The table below lists 10 films that contain zirconium with their density of states near the Fermi level and work function. All values were calculated with r2SCAN in the unnamed plane-wave code. The atomic positions and cell shapes were relaxed with PBEsol first.

```
crystal          crystal structure    film  DOS within 0.2 eV of the Fermi level (states/eV per atom)  work function (eV)
Zr2HfN3(010)                  C2/m   4.8 Å                                                      0.611               3.351
CaZrCo4Si4(010)               C2/m   7.6 Å                                                      0.619               4.280
ZrTa4C5(100)                  C2/m   9.1 Å                                                      0.376               4.476
ZrHfCO(11-20)                  R3m   6.5 Å                                                      0.522               3.232
ZrTiCoSi2(100)               I-4m2   3.8 Å                                                      0.865               3.680
ZrVP(001)                     Pnma  15.6 Å                                                      0.640               3.818
Zr3C2N(10-10)                P-31m   4.9 Å                                                      0.504               3.213
ZrHfSi2(010)                P2_1/m   3.8 Å                                                      0.490               3.937
Zr2CN(110)                  P4/mmm   4.6 Å                                                      0.338               2.331
ZrAl3(100)                  I4/mmm   6.0 Å                                                      0.627               4.366
```

There is no clear connection between the density of states near the Fermi level and the work function of these crystals. If you take only the 4 crystals that contain carbon, the mean density of states near the Fermi level is 0.435 states/eV per atom, compared with 0.642 states/eV per atom for the rest. The density of states near the Fermi level is highest for ZrTiCoSi2(100) (0.865 states/eV per atom) and lowest for Zr2CN(110) (0.338 states/eV per atom). Zr2HfN3(010) and CaZrCo4Si4(010) have nearly the same density of states near the Fermi level (0.611 states/eV per atom and 0.619 states/eV per atom), but clearly different values of the work function: 3.351 eV and 4.280 eV.